### Films that contain chlorine: electron affinity, mean nearest-neighbour distance and minimum direct gap

Here we look at 13 films that contain chlorine. For each one, the electron affinity, mean nearest-neighbour distance and minimum direct gap were calculated with PBE, using Quantum ESPRESSO.

```
crystal          crystal structure    film  electron affinity (eV)  mean nearest-neighbour distance (Å)  minimum direct gap (eV)
CsKSnCl6(110)                F-43m  14.9 Å                    4.66                                2.701                      2.6
Rb2TiCl6(111)                Fm-3m  17.7 Å                    4.50                                2.625                      2.2
CuBiSCl2(100)                 Cmcm   8.0 Å                    4.40                                2.504                      0.9
LaCl3(10-10)                P6_3/m  13.2 Å                    3.89                                2.936                      3.9
GaAgSbCl(11-20)                R3m   4.4 Å                    3.43                                2.464                      2.2
CsAgCl2(001)                  Cmcm   5.8 Å                    2.61                                2.789                      2.8
LaCuNCl(11-20)                 R3m   8.0 Å                    1.83                                2.004                      1.9
BaCl2(111)                fluorite  17.1 Å                    1.76                                3.184                      5.5
K2NaCl3(11-20)               P-3m1   8.6 Å                    1.62                                2.914                      4.4
Cs2BrCl(010)                  C2/m  12.8 Å                    1.45                                3.494                      3.8
KCl(110)                 CsCl type  13.6 Å                    1.33                                3.285                      4.2
CsCl(110)                rock salt  22.5 Å                    1.26                                3.471                      4.2
Cs6IClO2(11-20)              P-6m2  12.2 Å                    1.16                                3.001                      1.1
```

The mean nearest-neighbour distance ranges from 2.004 Å for LaCuNCl(11-20) up to 3.494 Å for Cs2BrCl(010). The mean nearest-neighbour distance and the electron affinity tend to move in opposite directions in this table, although not without exception. Not every pair follows this. The electron affinity of CsKSnCl6(110) (4.66 eV) is larger than that of LaCuNCl(11-20) (1.83 eV), even though CsKSnCl6(110) has a larger mean nearest-neighbour distance, 2.701 Å against 2.004 Å. LaCl3(10-10) and K2NaCl3(11-20) have nearly the same mean nearest-neighbour distance (2.936 Å and 2.914 Å), but their electron affinity differs clearly: 3.89 eV against 1.62 eV.